Calculated densities of states near the Fermi level of crystals that contain hafnium

The table below lists the densities of states near the Fermi level of 8 crystals that contain hafnium, which we calculate with AM05 in ABINIT 10.8.3. We use crystal structures that were relaxed beforehand with r2SCAN. The mean atomic mass is given by the formula and is not a calculated result.

```
crystal     structure  DOS within 0.2 eV of the Fermi level (states/eV per atom)  mean atomic mass (u)
HfTaNbN3         P3m1                                                       0.41                  82.4
HfTa2NbMo4     P4/mmm                                                       0.97                 127.1
HfW2MoSi5          Cm                                                       0.07                  86.9
Zr2Hf2CN3        P3m1                                                       0.26                  74.2
HfSiGe           Fdd2                                                       0.31                  93.1
HfNbW2Si4        Pmm2                                                       0.43                  93.9
HfVW2Si4         Pmm2                                                       0.55                  88.7
HfNbRu2Mo4     P4/mmm                                                       1.10                 107.2
```

- The density of states near the Fermi level is highest for HfNbRu2Mo4, at 1.10 states/eV per atom, and lowest for HfW2MoSi5, at 0.07 states/eV per atom.
- On the whole, the density of states near the Fermi level rises with the mean atomic mass, with some exceptions.
- An exception is HfTa2NbMo4: its mean atomic mass of 127.1 u is higher than that of HfNbRu2Mo4 (107.2 u), while its density of states near the Fermi level of 0.97 states/eV per atom is lower than that of HfNbRu2Mo4 (1.10 states/eV per atom).
- Averaged over the 4 crystals that contain niobium, the density of states near the Fermi level is 0.73 states/eV per atom, compared with 0.30 states/eV per atom for the rest.